# Calculated volume per atom and density for crystals of space group R3m

This table covers 16 crystals of space group R3m. Their volume per atom and density were calculated in CP2K 2026.2 at the optB88-vdW level. The mean atomic mass is not a calculated result but follows from the formula.

\begin{tabular}{lrrr}
\hline
crystal & volume per atom (Å³) & mean atomic mass (u) & density (g/cm³) \\
\hline
Al7Sb2P5 & 23.2 & 41.9 & 2.997 \\
AlB4N5 & 6.9 & 14.0 & 3.397 \\
Si4GeC5 & 11.2 & 24.5 & 3.631 \\
Si6SnPb & 24.3 & 61.8 & 4.222 \\
Ga7Sb2P5 & 23.6 & 63.3 & 4.455 \\
Sc2GeSe4 & 25.1 & 68.3 & 4.526 \\
In7Sb2P5 & 29.5 & 85.9 & 4.830 \\
SiSn3 & 32.8 & 96.1 & 4.857 \\
NbAlSiC & 13.6 & 40.0 & 4.897 \\
Cd2Pb2TeS3 & 33.9 & 107.9 & 5.282 \\
AlGa4N5 & 11.6 & 37.6 & 5.365 \\
TiVCN & 9.4 & 31.2 & 5.521 \\
Zn2Ga2C3 & 12.8 & 43.7 & 5.660 \\
Zn2Sn2C3 & 15.2 & 57.7 & 6.301 \\
PtTeS & 22.6 & 118.2 & 8.684 \\
GePb6C7 & 18.8 & 100.0 & 8.822 \\
\hline
\end{tabular}

Looking across the table, mean atomic mass and volume per atom mostly move together, a higher mean atomic mass usually meaning a larger volume per atom. Despite a mean atomic mass of 118.2 u, higher than the 68.3 u of Sc2GeSe4, PtTeS has a volume per atom of 22.6 Å³, which is smaller than the 25.1 Å³ of Sc2GeSe4.

Likewise, the volume per atom of GePb6C7 is smaller than that of Si6SnPb (18.8 Å³ against 24.3 Å³), even though GePb6C7 has the higher mean atomic mass, 100.0 u compared with 61.8 u. Averaged over the 3 entries that contain nitrogen, the volume per atom is 9.3 Å³. For the rest it is 22.0 Å³. Of all entries, Cd2Pb2TeS3 has the largest volume per atom, at 33.9 Å³, and AlB4N5 the smallest, at 6.9 Å³. In the series Al7Sb2P5 23.2 Å³, Ga7Sb2P5 23.6 Å³, In7Sb2P5 29.5 Å³, each step down the group brings a rise in volume per atom.